The following table holds the mean nearest-neighbour distance and surface energy of 11 films with (001) faces. The values come from calculations in MACE 0.3.16 with MACE-MPA-0.

| crystal | crystal structure | film | mean nearest-neighbour distance (Å) | surface energy (J/m²) |
|---|---|---|---|---|
| SiO2(001) | C2/c | 13.7 Å | 1.598 | 1.9 |
| LuNbO4(001) | P2_1 | 5.3 Å | 2.012 | 2.1 |
| PbO2(001) | rutile | 5.1 Å | 2.070 | 1.2 |
| ZrHfO4(001) | P2_1 | 15.8 Å | 2.072 | 2.0 |
| Y2O3(001) | P-42_1c | 8.8 Å | 2.112 | 1.3 |
| RuP4(001) | P-1 | 11.6 Å | 2.230 | 1.2 |
| Co2Cu(001) | C2/m | 11.3 Å | 2.416 | 1.8 |
| MnGe(001) | P2_13 | 7.0 Å | 2.465 | 1.2 |
| Cd2Ni3Sn2(001) | C2/m | 14.7 Å | 2.577 | 0.8 |
| RhTe2(001) | Pa-3 | 12.9 Å | 2.646 | 0.5 |
| ThSb(001) | rock salt | 12.6 Å | 3.158 | 0.6 |

The mean nearest-neighbour distance and the surface energy tend to move in opposite directions: where the mean nearest-neighbour distance is larger, the surface energy is mostly lower. Co2Cu(001) and PbO2(001) depart from this tendency. The mean nearest-neighbour distance of Co2Cu(001) is larger (2.416 Å against 2.070 Å), but its surface energy is higher (1.8 J/m² against 1.2 J/m²).